**Point defects in crystals that contain tellurium: defect formation energy, outward shift of the neighbours and density of states near the Fermi level**

Below are 6 point defects in crystals that contain tellurium. For each one, the table shows the defect formation energy, outward shift of the neighbours and density of states near the Fermi level that come out of our PBE calculations in CP2K.

<table>
<tr><th>crystal</th><th>crystal structure</th><th>defect</th><th>defect formation energy (eV)</th><th>mean outward shift of neighbours (Å)</th><th>DOS within 0.4 eV of the Fermi level (states/eV per atom)</th></tr>
<tr><td>ScTe</td><td>P6_3/mmc</td><td>Te vacancy (site 2 of 2), cell of 31 atoms</td><td>3.584</td><td>-0.293</td><td>0.780</td></tr>
<tr><td>NbRe3Te4S4</td><td>R3m</td><td>S-on-Re antisite, cell of 24 atoms</td><td>2.731</td><td>-0.221</td><td>0.413</td></tr>
<tr><td>CdSnTe2</td><td>Cmmm</td><td>Cd-on-Te antisite (site 2 of 4), cell of 24 atoms</td><td>1.225</td><td>0.010</td><td>0.281</td></tr>
<tr><td>PtTeSe</td><td>–</td><td>Te vacancy (site 1 of 3), sheet, cell of 35 atoms</td><td>2.140</td><td>0.010</td><td>0.274</td></tr>
<tr><td>PtTe2</td><td>CdI2 type</td><td>Pt vacancy, cell of 26 atoms</td><td>1.887</td><td>0.037</td><td>0.451</td></tr>
<tr><td>NiSbTe4</td><td>P2/m</td><td>Sb-on-Ni antisite, cell of 24 atoms</td><td>0.511</td><td>0.360</td><td>0.565</td></tr>
</table>

When the outward shift of the neighbours goes up, the defect formation energy mostly goes down. Compare the Pt vacancy in PtTe2 with the Cd-on-Te antisite in CdSnTe2. With 0.037 Å against 0.010 Å, the Pt vacancy in PtTe2 has the larger outward shift of the neighbours, yet its defect formation energy of 1.887 eV comes out higher than the 1.225 eV we find for the Cd-on-Te antisite in CdSnTe2. Of all these crystals, the Te vacancy in ScTe shows the smallest outward shift of the neighbours at -0.293 Å, while the Sb-on-Ni antisite in NiSbTe4 reaches 0.360 Å, the largest outward shift of the neighbours here. The defect energies we give are for neutral defects, with atoms exchanged with the pure elements.